We use SevenNet 0.13.0 with SevenNet-0 to calculate the maximum zone-centre phonon frequency without LO shift, bulk modulus, transverse speed of sound and minimum optical phonon frequency of 8 crystals that contain platinum. The table shows the results.

\begin{tabular}{lrrrr}
\hline
crystal & max. phonon at Γ, no LO shift (cm⁻¹) & bulk modulus (GPa) & transverse speed of sound (km/s) & min. optical phonon at Γ (cm⁻¹) \\
\hline
HfAu7Pt (Imm2) & 130 & 137.79 & 0.814 & 42.41 \\
HfPtBi (I4mm) & 137 & 92.56 & 1.262 & 55.75 \\
ZrAu7Pt (Imm2) & 156 & 135.11 & 0.835 & 41.22 \\
Co2PdPt (Pmmm) & 180 & 189.76 & 2.216 & 64.54 \\
Mn2PdPt (Pmmm) & 216 & 168.94 & 1.853 & 96.98 \\
Pd3PtSi8 (Pm-3m) & 236 & 121.01 & 1.774 & 56.34 \\
Fe2Co2Ni3Pt (Pmm2) & 238 & 181.63 & 2.140 & 78.34 \\
NaMgPt4 (P-6) & 263 & 137.19 & 1.467 & 58.23 \\
\hline
\end{tabular}

- Of all the crystals here, Co2PdPt shows the highest transverse speed of sound, at 2.216 km/s, while HfAu7Pt shows the lowest transverse speed of sound, at 0.814 km/s.
- Crystals with a higher minimum optical phonon frequency tend to have a higher transverse speed of sound as well.
- Compared with Co2PdPt, Mn2PdPt goes against the trend. It has a higher minimum optical phonon frequency, 96.98 cm⁻¹ instead of 64.54 cm⁻¹, and still its transverse speed of sound of 1.853 km/s is lower than the 2.216 km/s of Co2PdPt.
- The mean transverse speed of sound is 1.948 km/s for the 3 crystals that contain palladium, compared with 1.304 km/s for the rest of the table.